Calculated shear modulus, bulk modulus and maximum zone-centre phonon frequency without LO shift of crystals that contain niobium

The values of shear modulus, bulk modulus and maximum zone-centre phonon frequency without LO shift in this table are calculated, not measured. They come from PET-OMat-S runs in UPET for 13 crystals that contain niobium.

| crystal | shear modulus (GPa) | bulk modulus (GPa) | max. phonon at Γ, no LO shift (cm⁻¹) |
|---|---|---|---|
| NbCr2MoN2 (P4mm) | 138.1 | 291.35 | 571 |
| HfNbSiGe (Pmmm) | 48.0 | 136.66 | 333 |
| NbAlC2 (R-3m) | 130.2 | 234.59 | 714 |
| CsNaNbSe2 (P3m1) | 8.7 | 23.85 | 238 |
| Hf3Nb2Mo3N8 (Pm) | 146.4 | 266.73 | 573 |
| TaNb3N4 (Cmmm) | 59.5 | 277.32 | 513 |
| Nb3AlPtMo3 (Pmm2) | 76.9 | 192.59 | 318 |
| NbVN2 (Pmm2) | 224.5 | 324.56 | 654 |
| TiNb6N7 (R-3m) | 81.6 | 273.97 | 518 |
| TiNb7N8 (P2/m) | 98.5 | 278.09 | 553 |
| TaNb4C5 (R-3m) | 159.1 | 290.24 | 629 |
| NbW3Si8 (C2/m) | 153.3 | 204.84 | 416 |
| NbVAg2O6 (R3) | 15.8 | 101.38 | 822 |

A higher shear modulus usually goes with a higher bulk modulus here. This is a tendency, not a strict rule. NbW3Si8 has a higher shear modulus than TaNb3N4, at 153.3 GPa against 59.5 GPa. Yet its bulk modulus is lower, at 204.84 GPa against 277.32 GPa. The 6 crystals that contain nitrogen have a mean bulk modulus of 285.34 GPa. The others have a mean of 169.16 GPa.